This entry collects ionisation energy and surface energy of 11 films with (001) faces that contain oxygen, each obtained with r2SCAN+rVV10 in the unnamed plane-wave code.

| crystal | crystal structure | film | ionisation energy (eV) | surface energy (J/m²) |
|---|---|---|---|---|
| ZnMoO4(001) | P2/c | 9.7 Å | 8.1 | 1.103 |
| ZrSiO4(001) | I4_1/a | 10.5 Å | 7.7 | 1.389 |
| NbNiO4(001) | P2/c | 9.9 Å | 7.6 | 1.423 |
| ZnGeO3(001) | Pnma | 10.0 Å | 7.3 | 1.674 |
| BeO(001) | P4_2/mnm | 12.1 Å | 7.3 | 2.175 |
| MoPbO4(001) | I4_1/a | 12.0 Å | 7.2 | 0.472 |
| TaInO4(001) | P2/c | 10.4 Å | 7.1 | 1.746 |
| BaMoO4(001) | I4_1/a | 6.3 Å | 7.0 | 0.538 |
| TiO2(001) | I4_1/amd | 12.0 Å | 6.4 | 1.453 |
| CdO(001) | P4_2/mnm | 7.2 Å | 5.9 | 1.238 |
| MgO(001) | rock salt | 12.6 Å | 5.5 | 1.264 |

No clear link between surface energy and ionisation energy appears among these crystals. The surface energy ranges from 0.472 J/m² for MoPbO4(001) to 2.175 J/m² for BeO(001).